# Mean nearest-neighbour distance, formation energy and elastic constant C11 of crystals of three elements

For this exercise I calculated the mean nearest-neighbour distance, formation energy and elastic constant C11 of 11 crystals of three elements with PET-OMat-S, running UPET, and collected the results in the table below. The mean atomic mass in the table is not a result of the calculations. It follows from the formula alone.

```
crystal      structure  mean nearest-neighbour distance (Å)  formation energy (eV/atom)  mean atomic mass (u)  C11 (GPa)
Sc2HfN3          P-3m1                               2.2421                       −1.98                 51.74        436
Y3ScRh4          Im-3m                               2.9317                       −0.85                 90.41        195
Ti2RuSi2        P4/mbm                               2.4647                       −0.80                 50.59        320
HfPdGe    half-Heusler                               2.6581                       −0.72                119.18        178
Ti3Al2Mo         P-3m1                               2.7037                       −0.36                 48.92        219
AgPd2Ge        Heusler                               2.7478                       −0.23                 98.34        122
V2FePd          P4/mmm                               2.5299                       −0.16                 66.04        330
GaIn2Sb3         I-4m2                               2.7939                       −0.11                110.77         67
AlIn4Sb5           R3m                               2.8158                       −0.11                109.51         69
Ag4TeS5           I4/m                               2.6044                        0.03                 71.94         68
FeCoPd2          F-43m                               2.6192                        0.08                 81.90        135
```

As a rule, where the elastic constant C11 is higher, the formation energy is lower. Not every pair fits. The formation energy of V2FePd is higher than that of Y3ScRh4 (−0.16 eV/atom against −0.85 eV/atom), although the elastic constant C11 of V2FePd is higher (330 GPa against 195 GPa). Of all entries, Sc2HfN3 has the highest elastic constant C11, at 436 GPa, and GaIn2Sb3 the lowest, at 67 GPa.